The following table summarises the transverse speed of sound, volume per atom, bulk modulus and longitudinal speed of sound of 11 crystals of space group Cmcm, each calculated with SevenNet-0 as implemented in SevenNet.

```
crystal,transverse speed of sound (km/s),volume per atom (Å³),bulk modulus (GPa),longitudinal speed of sound (km/s)
ThRbCuS3,1.555,26.7,28,3.0
Sc2SnO5,3.587,13.8,148,7.2
Ca4BiSbO,2.109,26.6,42,3.9
NbCrO4,2.727,13.3,85,5.4
Ti2GaFeCo2,2.476,13.0,159,5.5
NdCN2F,2.567,13.0,80,4.9
TiAl2O5,4.860,10.5,179,9.0
Al2SnO5,3.978,11.3,159,7.4
Ni2W,2.102,12.4,257,5.0
Hf3Pt2Si3,1.707,16.9,163,4.1
CdAl2O4,3.298,9.8,182,6.9
```

Of all entries, TiAl2O5 shows the highest transverse speed of sound, at 4.860 km/s, while ThRbCuS3 shows the lowest transverse speed of sound, at 1.555 km/s. In most cases, a higher longitudinal speed of sound goes together with a higher transverse speed of sound. A comparison of Ti2GaFeCo2 with NbCrO4 runs against this tendency: Ti2GaFeCo2 has a higher longitudinal speed of sound (5.5 km/s against 5.4 km/s), and yet its transverse speed of sound, 2.476 km/s, is lower than the 2.727 km/s of NbCrO4. Averaged over the 3 crystals that contain aluminium, the transverse speed of sound is 4.045 km/s. For the others, the mean is 2.354 km/s.